The rows hold 7 crystals of space group I4/mmm. Their maximum zone-centre phonon frequency without LO shift and Young's modulus are calculated values, obtained with PET-MAD-S 1.6 in UPET. The mean atomic mass is not a calculated result. It follows from the formula.

\begin{tabular}{lrrr}
\hline
crystal & max. phonon at Γ, no LO shift (cm⁻¹) & mean atomic mass (u) & Young's modulus (GPa) \\
\hline
Nb2V3C5 & 666 & 39.9 & 374 \\
Hf3C2N & 599 & 95.6 & 409 \\
Na2MgF4 & 598 & 20.9 & 88 \\
V4Au5 & 291 & 132.1 & 71 \\
TiMo2 & 262 & 79.9 & 191 \\
ScCu2 & 254 & 57.3 & 110 \\
Na4LiBr5 & 242 & 49.8 & 35 \\
\hline
\end{tabular}

- At the top for Young's modulus stands Hf3C2N, with 409 GPa. At the bottom stands Na4LiBr5, with 35 GPa.
- Where the Young's modulus is higher, the maximum zone-centre phonon frequency without LO shift is mostly higher too.
- Compare TiMo2 with Na2MgF4. The Young's modulus is 191 GPa for TiMo2 and 88 GPa for Na2MgF4. The maximum zone-centre phonon frequency without LO shift is 262 cm⁻¹ and 598 cm⁻¹. So TiMo2 has the higher Young's modulus and yet the lower maximum zone-centre phonon frequency without LO shift.